Calculated defect formation energy and gap between filled and empty levels are given for 15 point defects in crystals that contain bismuth. The calculations used PBE+D3(BJ) and were run in GPAW 26.7.0.

```
crystal,crystal structure,defect,defect formation energy (eV),gap between filled and empty levels (eV)
BiTeCl,P6_3mc,"Li interstitial, −1% biaxial strain in the (0001) plane, cell of 25 atoms",-0.98,0.000
Bi2Sb2Te3Se3,R3m,"O interstitial, cell of 31 atoms",-0.64,0.285
BiSb3Te5Se,R3m,"Bi-on-Sb antisite (site 3 of 3), cell of 30 atoms",-0.29,0.091
Bi5SbTe9,Cm,"Bi-on-Te antisite (site 3 of 6), cell of 30 atoms",0.70,0.000
BiSb3Te3S3,Cm,"Te interstitial, cell of 31 atoms",1.20,0.190
BiSb3Te5S,Cm,"Te vacancy (site 3 of 5), cell of 29 atoms",1.41,0.175
Bi5SbTe6,P3m1,"Te vacancy (site 2 of 6), cell of 35 atoms",1.63,0.135
Bi6TeSe5,P3m1,"Se vacancy (site 5 of 5), cell of 35 atoms",1.77,0.027
BiSb3Te3Se3,R3m,"Sb vacancy (site 1 of 3), cell of 29 atoms",1.78,0.000
BiSb3Te4Se2,Pm,"Sb vacancy (site 2 of 3), cell of 29 atoms",1.85,0.000
BiSbSe2,P3m1,"Se vacancy (site 4 of 6), cell of 35 atoms",1.86,0.239
BiSbTe3,R3m,"Sb vacancy, cell of 34 atoms",1.90,0.000
BiSb3Te4S2,R3m,"Sb vacancy (site 2 of 3), cell of 29 atoms",1.96,0.000
MnBi2Te2Se2,R-3m,"Mn-on-Te antisite, cell of 28 atoms",2.19,0.248
BiSCl,Pnma,"Bi interstitial, cell of 25 atoms",2.27,0.000
```

No clear dependence of the gap between filled and empty levels on the defect formation energy can be read from the table. A similar defect formation energy does not imply a similar gap between filled and empty levels: the Sb vacancy in BiSb3Te4Se2 and the Se vacancy in BiSbSe2 have defect formation energies of 1.85 eV and 1.86 eV, but gaps between filled and empty levels of 0.000 eV and 0.239 eV.

Energies are for neutral defects, with the pure elements as the source and sink of exchanged atoms.